We run the unnamed code with HSE06 on 13 crystals that contain zinc and report their calculated band gaps in the table. The structures come from a prior relaxation with r2SCAN. We derive the mean atomic mass from the formula, not from the calculations.

| crystal | mean atomic mass (u) | band gap (eV) |
|---|---|---|
| Zn2Si2AsP3 (C2) | 44.3 | 1.9 |
| ZnCdGe2P4 (I-4) | 55.9 | 1.8 |
| HgZnTe2 (P-4m2) | 130.3 | 0.9 |
| CdZnS2 (Pmn2_1) | 60.5 | 2.6 |
| ZnO (rock salt) | 40.7 | 2.7 |
| Mg5ZnTe6 (P-31m) | 79.4 | 0.5 |
| CaZn3Ga (I4mm) | 61.2 | 0.0 |
| CaZnO2 (R-3m) | 34.4 | 3.9 |
| HfZn3AlGa2 (P1) | 77.3 | 0.0 |
| ZnCdSe2 (Pmn2_1) | 83.9 | 1.8 |
| ZnCdO2 (R-3m) | 52.4 | 1.5 |
| TiZnCu2Se2S2 (C2) | 57.8 | 1.5 |
| Zn5Cd2S7 (R3m) | 55.4 | 2.6 |

CdZnS2 and CaZn3Ga have nearly the same mean atomic mass (60.5 u and 61.2 u) but clearly different values of the band gap (2.6 eV and 0.0 eV). Crystals with a higher mean atomic mass mostly have a smaller band gap. An exception is CdZnS2, whose mean atomic mass of 60.5 u is higher than that of ZnCdO2 (52.4 u), while its band gap, 2.6 eV, is larger than that of ZnCdO2, 1.5 eV. Splitting the table, we find a mean band gap of 2.7 eV for the 3 crystals that contain oxygen and of 1.4 eV for all others.